The table lists surface energy and work function for 7 films with (11-20) faces. All values were calculated with r2SCAN+D3(BJ)-ATM in the unnamed code.

| crystal | crystal structure | film | surface energy (J/m²) | work function (eV) |
|---|---|---|---|---|
| Ti2CN(11-20) | R-3m | 6.0 Å | 3.7 | 3.60 |
| BP(11-20) | R-3m | 4.8 Å | 2.4 | 5.57 |
| Zr2AuIrSn2(11-20) | R3m | 6.8 Å | 2.0 | 4.33 |
| HfAl(11-20) | WC type | 10.7 Å | 1.6 | 3.27 |
| ThLuAl6(11-20) | P-6m2 | 12.6 Å | 1.6 | 3.83 |
| VGe2(11-20) | P6_222 | 4.0 Å | 1.4 | 4.56 |
| Bi(11-20) | R-3m | 13.8 Å | 0.6 | 4.12 |

The largest work function belongs to BP(11-20), at 5.57 eV. The smallest belongs to HfAl(11-20), at 3.27 eV. There is no clear pattern between the surface energy and the work function in this data.